**Calculated bulk moduli for crystals of two elements**

Calculations with r2SCAN+rVV10, run in the unnamed code, gave the bulk moduli of 7 crystals of two elements, which are listed in the table. The column for mean atomic mass was filled in from the formulas, not from the calculations.

| crystal | structure | mean atomic mass (u) | bulk modulus (GPa) |
|---|---|---|---|
| LaS | rock salt | 85 | 87 |
| PtAl2 | fluorite | 83 | 144 |
| NiAs | NiAs type | 67 | 153 |
| HfB2 | AlB2 type | 67 | 258 |
| TiCo | CsCl type | 53 | 198 |
| NiAl | CsCl type | 43 | 180 |
| CoSi2 | fluorite | 38 | 200 |

Crystals with a higher mean atomic mass mostly had a lower bulk modulus. HfB2 did not follow this tendency. Its mean atomic mass was higher than that of NiAl (67 u against 43 u), yet its bulk modulus was higher, at 258 GPa against 180 GPa. Of the crystals in the table, HfB2 had the highest bulk modulus, at 258 GPa, and LaS the lowest bulk modulus, at 87 GPa.